Results for crystals of space group Cmcm: transverse speed of sound and Poisson's ratio

Below are 11 crystals of space group Cmcm with their transverse speed of sound and Poisson's ratio. The values come from calculations with MACE-MPA-0, run in MACE.

\begin{tabular}{lrr}
\hline
crystal & transverse speed of sound (km/s) & Poisson's ratio \\
\hline
ThRh & 1.6 & 0.3840 \\
CdSn2O5 & 2.4 & 0.3761 \\
AlNiRu & 2.7 & 0.3531 \\
ZrPb2 & 1.7 & 0.3159 \\
Na2SnO3 & 2.5 & 0.3027 \\
FeNi2 & 3.2 & 0.2998 \\
ZrAl2O5 & 4.2 & 0.2958 \\
CsLuCdS3 & 1.7 & 0.2364 \\
MgSeO4 & 3.4 & 0.2277 \\
HfSi2 & 3.7 & 0.2062 \\
YSc2N3 & 5.5 & 0.1943 \\
\hline
\end{tabular}

The transverse speed of sound and the Poisson's ratio tend to run opposite. A higher transverse speed of sound usually comes with a lower Poisson's ratio. AlNiRu and CsLuCdS3 go against this. The transverse speed of sound of AlNiRu is higher, 2.7 km/s against 1.7 km/s. Yet its Poisson's ratio is higher, 0.3531 against 0.2364. The Poisson's ratio ranges from 0.1943 for YSc2N3 to 0.3840 for ThRh.